GPAW was used with HSE06@PBE to calculate the band gaps of 10 crystals of space group Cm that contain sulfur. The table gives the results. The structures used here come from an earlier relaxation with r2SCAN. Unlike the other columns, the mean atomic mass is fixed by the formula. It was not calculated.

| crystal | band gap (eV) | mean atomic mass (u) |
|---|---|---|
| Hf2Si2SO7 | 4.927 | 46.43 |
| Zn2SeS | 2.703 | 60.45 |
| Zn5HgSe2S4 | 1.835 | 67.81 |
| Cd5SeS4 | 1.744 | 76.93 |
| Mg2CdHg3S6 | 1.532 | 79.60 |
| Ge2Bi2S5 | 0.962 | 80.39 |
| Zn3Cd5Te2Se2S4 | 1.022 | 81.22 |
| Cd3Te2S | 0.960 | 104.08 |
| Tl3AsSe2S | 1.187 | 125.44 |
| Pb6TeSe3S2 | 0.758 | 139.32 |

The band gap is largest for Hf2Si2SO7 and smallest for Pb6TeSe3S2. The values are 4.927 eV and 0.758 eV. In most pairs of crystals, the one with the higher mean atomic mass has the smaller band gap. Check Tl3AsSe2S and Ge2Bi2S5 for yourself. Tl3AsSe2S has the higher mean atomic mass (125.44 u, against 80.39 u for Ge2Bi2S5), yet its band gap (1.187 eV) is larger than that of Ge2Bi2S5 (0.962 eV).